## Young's modulus, maximum zone-centre phonon frequency without LO shift, longitudinal speed of sound and elastic constant C12 in crystals that contain vanadium

I ran SevenNet-0 calculations in SevenNet on 8 crystals that contain vanadium to get their Young's modulus, maximum zone-centre phonon frequency without LO shift, longitudinal speed of sound and elastic constant C12. The table gives the results.

| crystal | structure | Young's modulus (GPa) | max. phonon at Γ, no LO shift (cm⁻¹) | longitudinal speed of sound (km/s) | C12 (GPa) |
|---|---|---|---|---|---|
| La2NbVO8 | I-4 | 92.14 | 800 | 5.4 | 109.91 |
| VCr2Sn | Heusler | 21.65 | 199 | 4.9 | 160.74 |
| HfVWC2 | R3m | 223.08 | 646 | 5.6 | 183.90 |
| ZrTaVN3 | P-6 | 161.16 | 579 | 6.0 | 185.32 |
| HfVO4 | R-3m | 223.18 | 606 | 6.7 | 198.29 |
| VWC2 | P-6m2 | 312.33 | 713 | 6.6 | 240.76 |
| V2CrWN4 | P-3m1 | 201.27 | 658 | 6.5 | 276.77 |
| TaVC2 | P4/mmm | 287.01 | 576 | 6.7 | 308.23 |

Knowing the Young's modulus of a crystal in this table tells me little about its maximum zone-centre phonon frequency without LO shift. In this set the maximum zone-centre phonon frequency without LO shift is lowest for VCr2Sn (199 cm⁻¹) and highest for La2NbVO8 (800 cm⁻¹).